**Computed volume per atom and band gap of crystals that contain oxygen**

The following table gives calculated volume per atom and band gap for 9 crystals that contain oxygen. The calculations used PBE as implemented in GPAW 26.7.0.

| crystal | volume per atom (Å³) | band gap (eV) |
|---|---|---|
| PdO (zinc blende) | 14.655 | 0.0 |
| SrCePdO4 (I4mm) | 14.649 | 0.0 |
| YTiO3 (cubic perovskite) | 11.745 | 0.0 |
| Ca2TiNbO6 (P4/mmm) | 12.389 | 0.0 |
| Zr2FeCuO6 (R3) | 12.008 | 0.2 |
| AlAuO2 (P6_3/mmc) | 11.612 | 0.6 |
| CaPbO2 (P-6m2) | 16.108 | 1.5 |
| ZrHfTi2O8 (Pmmm) | 11.869 | 1.9 |
| LaSc2BO6 (R32) | 12.214 | 3.4 |

No consistent trend connects the volume per atom with the band gap in this table. The volume per atom hardly distinguishes YTiO3 from ZrHfTi2O8, at 11.745 Å³ and 11.869 Å³, whereas the band gap differs clearly: 0.0 eV against 1.9 eV.